The table that follows reports the volume per atom, lattice parameter c and density of states near the Fermi level of 7 crystals of space group P-62m that contain rhodium, each calculated with r2SCAN in the unnamed code.

| crystal | volume per atom (Å³) | c (Å) | DOS within 0.2 eV of the Fermi level (states/eV per atom) |
|---|---|---|---|
| LaInRh | 23.2 | 4.119 | 0.7 |
| ScRhGe | 16.4 | 3.840 | 0.4 |
| Zr3Al3PdRh2 | 17.3 | 3.459 | 0.5 |
| ThGaRh | 20.3 | 4.093 | 0.6 |
| Zr3Al3Cu2Rh | 16.8 | 4.058 | 0.7 |
| Rh5Mo | 13.9 | 4.335 | 1.1 |
| ThAlRh | 20.5 | 4.159 | 0.6 |

Among these crystals, Rh5Mo has the largest lattice parameter c at 4.335 Å, while Zr3Al3PdRh2 has the smallest at 3.459 Å. Crystals with a higher density of states near the Fermi level tend to have a larger lattice parameter c as well. The trend does not hold for Zr3Al3Cu2Rh and ThAlRh. Although the density of states near the Fermi level of Zr3Al3Cu2Rh, 0.7 states/eV per atom, is higher than that of ThAlRh, 0.6 states/eV per atom, its lattice parameter c is smaller, at 4.058 Å against 4.159 Å.